### Calculated density and minimum direct gap of crystals of space group R3m

Calculated values of density and minimum direct gap for 11 crystals of space group R3m follow. Method: LDA. Program: CP2K 2026.2. The mean atomic mass is taken from the formula, not from any calculation. Calculations with LDA usually underestimate volumes slightly and therefore overestimate densities slightly. These calculations say nothing about whether every crystal listed can be made. Some of them exist only on paper.

| crystal | density (g/cm³) | mean atomic mass (u) | minimum direct gap (eV) |
|---|---|---|---|
| AlIn4P5 | 4.46 | 64.1 | 0.848 |
| GaInP2 | 4.59 | 61.6 | 0.376 |
| Mg2ZnCd2Te5 | 5.06 | 97.7 | 1.042 |
| MgZn6O7 | 5.43 | 37.8 | 0.815 |
| Mg4PbTe4Se | 4.45 | 89.4 | 1.542 |
| Cd5Te4S | 5.80 | 110.5 | 0.194 |
| GeSnTeS | 5.91 | 87.8 | 0.216 |
| MgSiN2 | 3.13 | 20.1 | 1.795 |
| Sb2TeSeS | 6.09 | 96.4 | 0.248 |
| MgZn3S4 | 3.70 | 43.6 | 2.115 |
| AgGaS2 | 5.52 | 60.4 | 0.608 |

Sb2TeSeS has the highest density in the table (6.09 g/cm³), MgSiN2 the lowest density (3.13 g/cm³). A larger minimum direct gap tends to go with a lower density. The tendency fails for MgZn6O7 compared with GaInP2: minimum direct gap 0.815 eV against 0.376 eV, yet density 5.43 g/cm³ against 4.59 g/cm³, so its density is higher despite its larger minimum direct gap. Crystals that contain magnesium (5 in the table) average 4.35 g/cm³ in density, the remaining ones 5.39 g/cm³.